The following table lists 16 crystals that contain chlorine together with their minimum direct gap, density, effective hole mass and volume per atom, values that were obtained from r2SCAN calculations carried out in GPAW.

| crystal | minimum direct gap (eV) | density (g/cm³) | hole mass (mₑ) | volume per atom (Å³) |
|---|---|---|---|---|
| CsSrCl3 (cubic perovskite) | 6.0 | 2.98 | 2.16 | 36.4 |
| CaCl2 (rutile) | 5.9 | 2.16 | 2.11 | 28.4 |
| MgCl2 (rutile) | 5.6 | 2.41 | 1.49 | 21.8 |
| KAs4ClO6 (P6/mmm) | 4.0 | 3.64 | 1.36 | 17.9 |
| NaAgCl2 (P4/mmm) | 3.9 | 3.88 | 0.72 | 21.6 |
| K2NaAsCl6 (Fm-3m) | 3.6 | 2.37 | 2.28 | 27.2 |
| LiCdCl3 (cubic perovskite) | 3.5 | 2.74 | 0.58 | 27.4 |
| KAgCl2 (P-3m1) | 3.3 | 3.56 | 1.62 | 25.4 |
| K2AgBiCl6 (Fm-3m) | 3.1 | 3.31 | 0.41 | 30.5 |
| Rb2AgSbCl6 (Fm-3m) | 2.7 | 3.40 | 0.38 | 29.9 |
| KPbCl3 (cubic perovskite) | 2.4 | 3.27 | 0.20 | 35.8 |
| AuCl (I4_1/amd) | 2.1 | 7.49 | 0.51 | 25.8 |
| InCl (rock salt) | 1.5 | 3.88 | 0.33 | 32.2 |
| Cu4ICl3 (P-43m) | 1.0 | 4.74 | 0.86 | 21.4 |
| Cu2BrCl (P3m1) | 0.9 | 4.77 | 0.89 | 21.1 |
| SrCaPCl (P4/mmm) | 0.5 | 2.97 | 0.25 | 27.2 |

In most cases, a crystal whose effective hole mass is larger than that of another also has the larger minimum direct gap of the two, though some pairs depart from this pattern. Cu2BrCl runs against this tendency: its effective hole mass of 0.89 mₑ is larger than that of K2AgBiCl6 (0.41 mₑ), yet its minimum direct gap, 0.9 eV, is smaller than the 3.1 eV found for K2AgBiCl6. Another case runs against the trend. Although the effective hole mass of Cu4ICl3 is larger than that of Rb2AgSbCl6 (0.86 mₑ versus 0.38 mₑ), the minimum direct gap of Cu4ICl3 is smaller, at 1.0 eV compared with 2.7 eV. Within this set, K2NaAsCl6 has the largest effective hole mass, at 2.28 mₑ, whereas KPbCl3 has the smallest effective hole mass, at 0.20 mₑ.